Electron affinity, band gap and mean nearest-neighbour distance across a set of films that contain sulfur

Using GPAW with PBEsol, the electron affinity, band gap and mean nearest-neighbour distance were calculated for 13 films that contain sulfur. The table below shows what came out.

```
crystal         crystal structure    film  electron affinity (eV)  band gap (eV)  mean nearest-neighbour distance (Å)
ZnS(11-20)                 P6_3mc   5.7 Å                     3.5           2.69                               2.2634
Pb6SeS5(10-10)              P-3m1  10.9 Å                     4.1           0.71                               2.7520
Ag2S(100)                    Cmcm   4.7 Å                     3.6           2.04                               2.3576
Zn2CdHgS4(010)                 Cm   5.9 Å                     4.0           2.01                               2.3235
PbSnS2(110)                P4/mmm  11.8 Å                     3.3           0.95                               2.6283
Ge4TeSeS2(010)                 Cm   9.9 Å                     4.2           0.63                               2.4813
Pb2TeS(110)                P4/mmm  12.6 Å                     4.0           0.47                               2.8817
CdS(10-10)               wurtzite  14.3 Å                     4.6           1.32                               2.4777
Na3AsS4(001)                I-43m   7.0 Å                     4.1           2.12                               2.4240
LiAlS2(11-20)                P3m1   7.5 Å                     3.5           2.68                               2.2331
BiS2(001)                    C2/m  13.2 Å                     3.9           1.03                               2.4263
PbS(001)                rock salt  11.8 Å                     3.3           1.13                               2.7205
LiGaS2(10-10)               P-3m1  12.2 Å                     4.9           1.41                               2.4532
```

In this table, a larger mean nearest-neighbour distance mostly comes with a smaller band gap. We should read this as a tendency, since not every pair of crystals follows it. We can see an exception when we compare CdS(10-10) with BiS2(001). CdS(10-10) has the larger mean nearest-neighbour distance (2.4777 Å against 2.4263 Å), and yet its band gap of 1.32 eV is larger than the 1.03 eV of BiS2(001). Na3AsS4(001) and BiS2(001) have nearly the same mean nearest-neighbour distance, 2.4240 Å and 2.4263 Å, but their band gap differs clearly: 2.12 eV against 1.03 eV. The mean nearest-neighbour distance spans a range from 2.2331 Å for LiAlS2(11-20) up to 2.8817 Å for Pb2TeS(110). These are the smallest and largest values in the table.